We calculated the mean nearest-neighbour distance and band gap of 19 crystals of space group R3m that contain selenium with r2SCAN in the unnamed code, and the table collects the results. The mean atomic mass was obtained from the chemical formula rather than from the calculations.

| crystal | mean nearest-neighbour distance (Å) | mean atomic mass (u) | band gap (eV) |
|---|---|---|---|
| GeSn4Te4Se | 2.96 | 113.7 | 0.4 |
| Cd2Hg2Te3Se | 2.77 | 136.0 | 0.0 |
| Cd4HgTe3Se2 | 2.73 | 119.1 | 0.3 |
| CdHgTeSe | 2.71 | 129.9 | 0.0 |
| ZnCd4Te3Se2 | 2.67 | 105.6 | 0.7 |
| CdSe | 2.66 | 95.7 | 1.1 |
| Hg5Se4S | 2.64 | 135.1 | 0.0 |
| Ge4TeSe3 | 2.64 | 81.9 | 0.3 |
| Cd5Te2SeS2 | 2.63 | 96.0 | 0.4 |
| Cd5Se4S | 2.62 | 91.0 | 1.1 |
| ZnAlSbSe | 2.51 | 73.3 | 0.6 |
| ZnCdSe2 | 2.50 | 83.9 | 1.2 |
| InCuSe2 | 2.47 | 84.1 | 0.0 |
| MnZn4Se5 | 2.46 | 71.1 | 0.9 |
| ZnCd3SeS3 | 2.44 | 72.2 | 1.5 |
| Zn5Se4S | 2.41 | 67.5 | 1.9 |
| MgZn3SeS3 | 2.37 | 49.4 | 2.6 |
| NbCu3Se3S | 2.37 | 69.1 | 1.6 |
| Sc2SeC | 2.25 | 45.2 | 1.0 |

Replacing one element by the next one down its group lowers the band gap each time: Zn5Se4S 1.9 eV, Cd5Se4S 1.1 eV, Hg5Se4S 0.0 eV. Comparing any two crystals, the one with the larger band gap usually has the lower mean atomic mass. GeSn4Te4Se and InCuSe2 go against this tendency: GeSn4Te4Se has the larger band gap (0.4 eV against 0.0 eV), yet its mean atomic mass, 113.7 u, is higher than that of InCuSe2, 84.1 u. A second case of this kind involves ZnCd4Te3Se2 and Ge4TeSe3. Here ZnCd4Te3Se2 has the larger band gap (0.7 eV versus 0.3 eV), and still the mean atomic mass of ZnCd4Te3Se2, 105.6 u, is higher than that of Ge4TeSe3, 81.9 u. The 4 crystals that contain mercury have a mean band gap of 0.1 eV, the others one of 1.0 eV.